For 8 crystals with the rock-salt structure we list here the transverse speed of sound, volume per atom and net spin moment per atom, which were obtained from calculations with r2SCAN, carried out in VASP.

| crystal | transverse speed of sound (km/s) | volume per atom (Å³) | net moment per atom (μB) |
|---|---|---|---|
| NdSe | 2.096 | 27.2 | 1.81 |
| MnS | 3.343 | 17.8 | 2.49 |
| EuSe | 2.217 | 28.4 | 3.50 |
| CrTe | 2.321 | 23.6 | 2.00 |
| NdS | 2.592 | 24.1 | 1.78 |
| NiO | 3.832 | 9.2 | 1.00 |
| EuO | 2.690 | 16.0 | 3.49 |
| EuTe | 1.908 | 34.9 | 3.50 |

Comparing the transverse speed of sound with the volume per atom, one finds that a higher transverse speed of sound goes with a smaller volume per atom in most of the table. A departure from this tendency is seen for MnS and EuO. Of the two, MnS has the higher transverse speed of sound, 3.343 km/s compared with 2.690 km/s, whereas its volume per atom, 17.8 Å³, is larger than the 16.0 Å³ of EuO.